Table 1 gives calculated values of band gaps for 10 crystals that contain silicon. The calculations used PBE and were run in Quantum ESPRESSO 7.5. The atomic positions and cell shapes had been optimised with PBEsol in advance. Unlike the other columns, the mean atomic mass comes from the formula alone. Band gaps calculated with PBE are usually smaller than measured ones.

```
crystal           mean atomic mass (u)  band gap (eV)
SiO2 (C222_1)                     20.0           5.62
Si3N4 (P6_3/m)                    20.0           4.32
TiSiO4 (F-43m)                    23.3           4.14
Si7C (I-42m)                      26.1           0.36
HfSiO4 (I4_1md)                   45.1           3.46
SiGe (R3m)                        50.4           0.45
WSiC2 (P-4m2)                     59.0           0.00
Si4Ge5Sn (I-4m2)                  59.4           0.24
Si3Ge9Sn4 (P3m1)                  75.8           0.00
Ta3NiSi4 (Pm)                     89.2           0.00
```

The 3 crystals that contain oxygen have a mean band gap of 4.41 eV. The remaining crystals average 0.77 eV. Where the mean atomic mass is higher, the band gap is usually smaller. A counterexample is found in HfSiO4 and Si7C. With 45.1 u against 26.1 u, HfSiO4 has the higher mean atomic mass. With 3.46 eV against 0.36 eV, its band gap is still larger than that of Si7C.